**A survey of outward shift of the neighbours and maximum shift of a host atom in point defects in crystals that contain antimony**

The table below lists the outward shift of the neighbours and maximum shift of a host atom of 11 point defects in crystals that contain antimony, all calculated with MACE-MPA-0 in MACE 0.3.16.

| crystal | crystal structure | defect | mean outward shift of neighbours (Å) | max. shift of a host atom (Å) |
|---|---|---|---|---|
| InBi2SbTe6 | – | Bi vacancy (site 1 of 2), sheet, cell of 19 atoms | 0.0 | 1.67 |
| Sr2SbCl | P3m1 | Sr vacancy (6-fold site), cell of 35 atoms | 0.5 | 0.86 |
| Al3Sb2As | Imm2 | Al vacancy (next to 1 As and 3 Sb), cell of 29 atoms | -0.3 | 0.32 |
| Al7Sb6As | R3m | Al vacancy (site 3 of 7), cell of 41 atoms | -0.3 | 0.28 |
| NiSbS | P2_13 | S-on-Sb antisite, cell of 24 atoms | -0.2 | 0.20 |
| Al6GaSb2As5 | R3m | As-on-Sb antisite (site 2 of 2), cell of 42 atoms | -0.2 | 0.17 |
| TaNb3Sb4 | Pmm2 | Ta vacancy, cell of 31 atoms | -0.1 | 0.16 |
| Al4SbP3 | R3m | Al vacancy (site 4 of 4), cell of 31 atoms | -0.1 | 0.14 |
| AlInSbAs | P3m1 | Sb-on-In antisite, cell of 36 atoms | 0.1 | 0.08 |
| MnCoSb6 | C2/m | Mn vacancy, cell of 31 atoms | 0.0 | 0.07 |
| YPdSb | half-Heusler | Y vacancy, cell of 23 atoms | -0.1 | 0.06 |

In this table, the outward shift of the neighbours and the maximum shift of a host atom show no clear relation to each other. The maximum shift of a host atom is largest for the Bi vacancy in InBi2SbTe6 (1.67 Å) and smallest for the Y vacancy in YPdSb (0.06 Å).